### Computed band gap and mean nearest-neighbour distance in sheets that contain iodine

For 17 sheets that contain iodine I calculated the band gap and mean nearest-neighbour distance with r2SCAN, using the unnamed code. The results are in the table.

| crystal | band gap (eV) | mean nearest-neighbour distance (Å) |
|---|---|---|
| SrIF | 5.2 | 2.8105 |
| BaSr3I4F4 | 5.1 | 2.8281 |
| BaIF | 4.9 | 2.9744 |
| Ba3SrI4F4 | 4.8 | 2.8897 |
| MgI2 | 4.3 | 2.7504 |
| ZnI2 | 3.3 | 2.6314 |
| CdI2 | 3.2 | 2.8165 |
| PbI2 | 2.9 | 3.2557 |
| MgCdI4 | 2.8 | 2.9559 |
| Zr4IN4Cl3 | 2.2 | 2.3325 |
| ThTe2I2 | 1.8 | 3.0053 |
| HfTe2I2 | 1.4 | 2.8435 |
| LaTe2I2 | 1.3 | 2.9695 |
| ZrTe2I2 | 1.3 | 2.8579 |
| CoPd5I2 | 0.0 | 2.7052 |
| WPI | 0.0 | 2.5650 |
| CuI2 | 0.0 | 2.5466 |

A close pair in mean nearest-neighbour distance was BaIF and LaTe2I2, at 2.9744 Å and 2.9695 Å. Their band gap was not close at all: 4.9 eV and 1.3 eV. I could not see any clear link between the mean nearest-neighbour distance and the band gap in these results.